**Young's modulus, elastic constant C12 and elastic constant C13, calculated for crystals that contain chromium**

We calculated Young's modulus, elastic constant C12 and elastic constant C13 for 7 crystals that contain chromium with PET-OMat-S, running UPET. The values follow.

```
crystal,Young's modulus (GPa),C12 (GPa),C13 (GPa)
Mg2CrB6 (P6/mmm),325.3,82.49,49.2
CrSn2 (P6_222),62.3,47.48,66.1
La2CrAlO6 (R-3),247.3,118.36,99.2
CrFeB4 (P-6m2),472.1,171.51,104.5
ScCrFeCoO6 (R3),234.2,145.99,124.1
CrCoO3 (R32),296.0,128.51,138.7
Cr7W6 (R-3m),195.2,196.98,184.6
```

Of all entries, Cr7W6 has the highest elastic constant C12 (196.98 GPa) and CrSn2 the lowest (47.48 GPa). Broadly, elastic constant C12 rises with elastic constant C13. The tendency fails for CrCoO3 and CrFeB4: elastic constant C13 138.7 GPa against 104.5 GPa, elastic constant C12 128.51 GPa against 171.51 GPa. The crystal with the higher elastic constant C13, CrCoO3, has the lower elastic constant C12.